We ran SevenNet-l3i5+D3(BJ) calculations in SevenNet for 7 films with (100) faces, and the table gives their mean nearest-neighbour distance and surface energy.

| crystal | crystal structure | film | mean nearest-neighbour distance (Å) | surface energy (J/m²) |
|---|---|---|---|---|
| CdSiO3(100) | C2/m | 20.2 Å | 1.756 | 0.3 |
| Sr3SiO(100) | Pnma | 10.6 Å | 2.661 | 0.6 |
| ZrTiO4(100) | Pmma | 9.7 Å | 1.955 | 1.0 |
| MgPbO2(100) | P4/nmm | 4.8 Å | 2.059 | 1.2 |
| RbTlO(100) | P4/nmm | 12.7 Å | 2.369 | 0.2 |
| CsNa2BO3(100) | Pmmn | 14.7 Å | 1.879 | 0.9 |
| MgGeO3(100) | C2/m | 5.3 Å | 1.872 | 1.0 |

The highest surface energy in the table belongs to MgPbO2(100), at 1.2 J/m². At the other end is RbTlO(100), with 0.2 J/m². For these crystals, the surface energy and the mean nearest-neighbour distance show no evident connection.